**Minimum direct gap and mean nearest-neighbour distance of crystals of space group I-4m2**

The minimum direct gap and mean nearest-neighbour distance given here for 16 crystals of space group I-4m2 were obtained by calculation, with rSCAN as the method and GPAW as the code. The mean atomic mass listed here is derived from the formula, not computed by the workflow.

```
crystal     minimum direct gap (eV)  mean atomic mass (u)  mean nearest-neighbour distance (Å)
ZrHfSe4                        0.69                  97.6                                2.647
In3SbP2                        0.29                  88.0                                2.618
Ga3Sb2As                       0.33                  87.9                                2.572
GaIn2As3                       0.18                  87.4                                2.561
AlIn2As3                       0.76                  80.2                                2.555
AlGa2SbAs2                     0.72                  73.0                                2.504
AlGa2As3                       1.35                  65.2                                2.457
Al2InSbP2                      1.32                  58.7                                2.475
AlGa2As2P                      1.78                  57.9                                2.419
Ga3AsP2                        1.73                  57.7                                2.392
ZrHfO4                         4.86                  55.6                                2.062
AlIn2N3                        0.88                  49.8                                2.035
AlB2As3                        0.94                  45.6                                2.169
Al2GaP3                        2.17                  36.1                                2.368
AlGa2N3                        2.92                  34.7                                1.928
AlB2N3                         4.19                  15.1                                1.645
```

Of the crystals in the table, ZrHfO4 has the largest minimum direct gap, at 4.86 eV, and GaIn2As3 the smallest minimum direct gap, at 0.18 eV. Across the table, crystals with a larger mean nearest-neighbour distance mostly have a smaller minimum direct gap, although the link is not strict.

The tendency does not hold for AlGa2As2P and AlIn2N3. Here the crystal with the larger mean nearest-neighbour distance is AlGa2As2P (2.419 Å against 2.035 Å), but the minimum direct gap of AlGa2As2P (1.78 eV) is larger than that of AlIn2N3 (0.88 eV). The tendency is broken by ZrHfSe4 and GaIn2As3 as well, since ZrHfSe4 has the larger mean nearest-neighbour distance (2.647 Å against 2.561 Å) while its minimum direct gap, 0.69 eV, is larger than the 0.18 eV of GaIn2As3.

Some of these crystals exist only on paper, and calculations like these cannot show whether all of them can be made.